Calculations with LDA in GPAW provided the elastic constant C33, shear modulus and formation energy of 11 crystals that contain niobium, which are listed in the table below.

| crystal | structure | C33 (GPa) | shear modulus (GPa) | formation energy (eV/atom) |
|---|---|---|---|---|
| Ta2NbC3 | P-3m1 | 595.6 | 232.0 | -0.687 |
| NbRhIr2 | P4/mmm | 538.9 | 209.6 | -0.604 |
| TaNbC2 | P-3m1 | 660.9 | 173.2 | -0.279 |
| HfNbN2 | P4/mmm | 707.2 | 164.8 | -1.785 |
| NbCo2Rh | P4/mmm | 430.6 | 155.9 | -0.347 |
| NbIr | P4/mmm | 479.2 | 119.7 | -0.535 |
| NbP | I4_1md | 283.8 | 117.0 | -1.128 |
| NbMo3 | P4/mmm | 477.5 | 115.2 | -0.090 |
| NbAs | I4_1md | 245.7 | 98.0 | -0.774 |
| NaNbSeS | P-6m2 | 138.2 | 51.6 | -1.259 |
| NbSiC2 | P-4m2 | 327.5 | 49.7 | 0.248 |

Of all entries, Ta2NbC3 shows the highest shear modulus and NbSiC2 the lowest, with values of 232.0 GPa and 49.7 GPa. Crystals with a higher shear modulus tend to have a higher elastic constant C33 as well. Ta2NbC3 and HfNbN2 run against this tendency. Ta2NbC3 has the higher shear modulus of the two (232.0 GPa and 164.8 GPa), while its elastic constant C33 is lower (595.6 GPa and 707.2 GPa).